### Calculated minimum direct gaps of crystals with the rock-salt structure

In this table you will find 10 crystals with the rock-salt structure. I computed their minimum direct gaps with LDA (VWN), running FLEUR. The crystal structures had been relaxed beforehand with a different method, PBEsol. One column differs from the others: the mean atomic mass is given by the formula, not by the calculations.

| crystal | minimum direct gap (eV) | mean atomic mass (u) |
|---|---|---|
| BaSe | 2.01 | 108 |
| KF | 5.90 | 29 |
| NaF | 5.99 | 21 |
| RbBr | 3.97 | 83 |
| CsF | 5.53 | 76 |
| KCl | 4.82 | 37 |
| LiBr | 4.87 | 43 |
| KBr | 4.09 | 60 |
| LiF | 8.99 | 13 |
| GeTe | 0.24 | 100 |

The minimum direct gap ranges from 0.24 eV for GeTe up to 8.99 eV for LiF. As a rough rule, the higher the mean atomic mass, the smaller the minimum direct gap, with some exceptions.

Not every pair fits. For CsF and KCl the mean atomic mass is 76 u and 37 u, the minimum direct gap 5.53 eV and 4.82 eV, so CsF has the larger minimum direct gap in spite of its higher mean atomic mass. Among the 4 crystals that contain fluorine, the minimum direct gap averages 6.60 eV. Among the others it averages 3.33 eV.